# The volume per atom and formation energy of crystals that contain selenium

Listed below are 9 crystals that contain selenium together with their volume per atom and formation energy, as calculated with PBEsol using VASP. The column with the mean atomic mass is derived from the formula and not from any calculation.

| crystal | structure | mean atomic mass (u) | volume per atom (Å³) | formation energy (eV/atom) |
|---|---|---|---|---|
| Sc2CdSe4 | spinel | 74.03 | 25.0 | −1.3768 |
| Zr2Pb2Te3Se3 | Amm2 | 121.66 | 31.9 | −0.6731 |
| GePb3Se4 | Pm-3m | 126.26 | 26.8 | −0.4231 |
| GaInSe2 | I222 | 85.62 | 24.4 | −0.4029 |
| In2CuAgSe4 | I-4 | 89.62 | 25.7 | −0.3878 |
| GeSn2Se3 | P-3m1 | 91.16 | 24.7 | −0.3721 |
| Cu4SeSO2 | P2 | 49.65 | 14.2 | −0.3228 |
| Ge6TeSe2S3 | P1 | 68.13 | 21.7 | −0.2114 |
| Ge4TeSe3 | Cmmm | 81.88 | 22.6 | −0.1868 |

Crystals with a larger volume per atom tend to have a lower formation energy. The trend does not hold for GePb3Se4 and Sc2CdSe4. Although the volume per atom of GePb3Se4 is larger, at 26.8 Å³ compared with 25.0 Å³, its formation energy is higher: −0.4231 eV/atom against −1.3768 eV/atom. Of the crystals in the table, 4 contain germanium. Their mean formation energy is −0.2984 eV/atom, against −0.6327 eV/atom for the others.